What this table holds is the elastic constant C44, Young's modulus and elastic constant C33 of 19 crystals that contain scandium. None of it is measured: every value comes from LDA calculations run in VASP 6.6.1.

\begin{tabular}{lrrr}
\hline
crystal & C44 (GPa) & Young's modulus (GPa) & C33 (GPa) \\
\hline
CuScO2 (R-3m) & 18.14 & 129.20 & 429.01 \\
ScInSe3 (P6\_3/mmc) & 22.92 & 42.62 & 127.47 \\
ScGaCu2O4 (P-3m1) & 23.48 & 144.31 & 485.12 \\
ScTaO4 (I-4m2) & 31.34 & 153.98 & 196.79 \\
ScGa2N3 (P3m1) & 33.70 & 168.95 & 347.95 \\
ScGaN2 (P3m1) & 54.74 & 159.94 & 202.79 \\
BaScO2F (P4/mmm) & 65.14 & 210.33 & 278.56 \\
Sc2AlInO6 (R3) & 85.95 & 224.76 & 277.52 \\
La2ScAlO6 (P4/mmm) & 88.75 & 283.05 & 397.66 \\
ScInN2 (R-3m) & 91.47 & 295.52 & 376.22 \\
LaScAlBiO6 (R3) & 91.77 & 216.59 & 224.87 \\
YScInN3 (P3m1) & 95.06 & 282.60 & 359.14 \\
ScAlO3 (R32) & 111.14 & 287.20 & 333.50 \\
YSc2InN4 (P4/mmm) & 126.14 & 322.87 & 379.74 \\
ScAlGaN3 (P3m1) & 127.81 & 379.95 & 530.16 \\
ScInN2 (P4/mmm) & 132.90 & 318.21 & 337.17 \\
YSc2AlN4 (R3m) & 143.15 & 352.43 & 453.26 \\
ScAlN2 (P4/mmm) & 207.63 & 446.24 & 434.32 \\
Sc2VN3 (P-3m1) & 209.79 & 476.40 & 535.80 \\
\hline
\end{tabular}

The elastic constant C44 and the Young's modulus go the same way on the whole, in that the higher the one, the higher the other, as a rule rather than without fail. Compare LaScAlBiO6 with La2ScAlO6. The elastic constant C44 is higher for LaScAlBiO6 (91.77 GPa against 88.75 GPa), but the Young's modulus of LaScAlBiO6 is lower (216.59 GPa against 283.05 GPa). We see the same kind of exception again with YScInN3 and ScInN2 (R-3m). Here YScInN3 has the higher elastic constant C44, 95.06 GPa against 91.47 GPa for ScInN2 (R-3m), so you might expect its Young's modulus to follow, but the Young's modulus of YScInN3 is lower, at 282.60 GPa compared with 295.52 GPa. Averaged over the 10 crystals that contain nitrogen, the Young's modulus is 320.31 GPa. For the remaining ones it is 188.00 GPa. Keep in mind that the calculations say nothing about whether each crystal can be made, and some of these exist only on paper.